### Maximum gap near the Fermi level and maximum atomic spin moment of phosphorus-doped crystals

This table covers maximum gap near the Fermi level and maximum atomic spin moment for 13 phosphorus-doped crystals. The numbers come from calculations. They were run in the unnamed code with HSE06. These calculations used fixed structures. They had been relaxed earlier with r2SCAN.

| crystal | crystal structure | defect | max. gap near the Fermi level (eV) | max. spin moment of an atom (μB) |
|---|---|---|---|---|
| MnCdSe2 | Cm | P-doped, cell of 32 atoms | 1.302 | 4.395 |
| BiFeO3 | R3c | P-doped, cell of 30 atoms | 0.798 | 3.928 |
| Ba3In2SeO5 | P4/mmm | P-doped, cell of 44 atoms | 0.522 | 0.751 |
| SnO2 | I4_1/amd | P-doped, cell of 30 atoms | 1.940 | 0.463 |
| Y2Ti2O7 | Fd-3m | P-doped, cell of 44 atoms | 1.814 | 0.374 |
| MgZnO2 | P3m1 | P-doped, cell of 36 atoms | 1.415 | 0.331 |
| ZnWO4 | P2/c | P-doped, cell of 24 atoms | 1.926 | 0.313 |
| Ga2Ag2Te3S | C2 | P-doped, cell of 32 atoms | 0.828 | 0.308 |
| In2Ge2O7 | Fd-3m | P-doped, cell of 44 atoms | 0.415 | 0.306 |
| InGaZnO4 | R3m | P-doped, cell of 28 atoms | 0.756 | 0.298 |
| Ag3SeNO3 | R3c | P-doped, cell of 32 atoms | 1.500 | 0.296 |
| Ga2Ag2TeS3 | C2 | P-doped, cell of 32 atoms | 1.166 | 0.268 |
| PbTiO3 | P4mm | P-doped, cell of 40 atoms | 2.506 | 0.225 |

P-doped PbTiO3 has the largest maximum gap near the Fermi level in the table, at 2.506 eV. P-doped In2Ge2O7 has the smallest, at 0.415 eV. In this set, the maximum gap near the Fermi level does not follow the maximum atomic spin moment in any clear way. A similar maximum atomic spin moment does not mean a similar maximum gap near the Fermi level. P-doped ZnWO4 has 0.313 μB and P-doped Ga2Ag2Te3S has 0.308 μB. Yet their maximum gap near the Fermi level values are 1.926 eV and 0.828 eV. The mean maximum gap near the Fermi level is 0.564 eV for the 3 crystals that contain indium. It is 1.520 eV for the remaining ones.